**Computed elastic constant C33, elastic constant C11, maximum zone-centre phonon frequency without LO shift and volume per atom in crystals that contain tin**

For 9 crystals that contain tin, the elastic constant C33, elastic constant C11, maximum zone-centre phonon frequency without LO shift and volume per atom were calculated with SevenNet-l3i5 in SevenNet, and the results are collected in the table.

| crystal | structure | C33 (GPa) | C11 (GPa) | max. phonon at Γ, no LO shift (cm⁻¹) | volume per atom (Å³) |
|---|---|---|---|---|---|
| Ge3Sn3N8 | R-3m | 356.1 | 317.4 | 662.71 | 11.996 |
| KLaSn2O6 | P4/mmm | 279.9 | 268.2 | 685.64 | 13.838 |
| Ti4AlW2Sn | R-3m | 180.2 | 193.3 | 333.20 | 16.664 |
| Li2Sn2C3 | R3m | 168.8 | 135.9 | 618.65 | 14.057 |
| SnPbSO2 | P4/mmm | 141.2 | 215.4 | 571.61 | 17.405 |
| Ni3PtSiSn | P3m1 | 129.2 | 176.5 | 374.19 | 13.706 |
| CoCu5Sn6 | R-3 | 122.2 | 95.5 | 218.17 | 18.809 |
| CuAu2Sn3 | R-3c | 114.5 | 91.0 | 166.88 | 22.427 |
| Ge3Sn4Pb | P3m1 | 70.1 | 58.7 | 204.89 | 31.786 |

- The highest maximum zone-centre phonon frequency without LO shift in the table belongs to KLaSn2O6 (685.64 cm⁻¹), the lowest to CuAu2Sn3 (166.88 cm⁻¹).
- As a rule, the crystals with the higher elastic constant C33 are also those whose maximum zone-centre phonon frequency without LO shift is higher.
- The trend does not hold everywhere. Compared with SnPbSO2, Ti4AlW2Sn has a higher elastic constant C33 (180.2 GPa against 141.2 GPa), but its maximum zone-centre phonon frequency without LO shift is lower (333.20 cm⁻¹ against 571.61 cm⁻¹).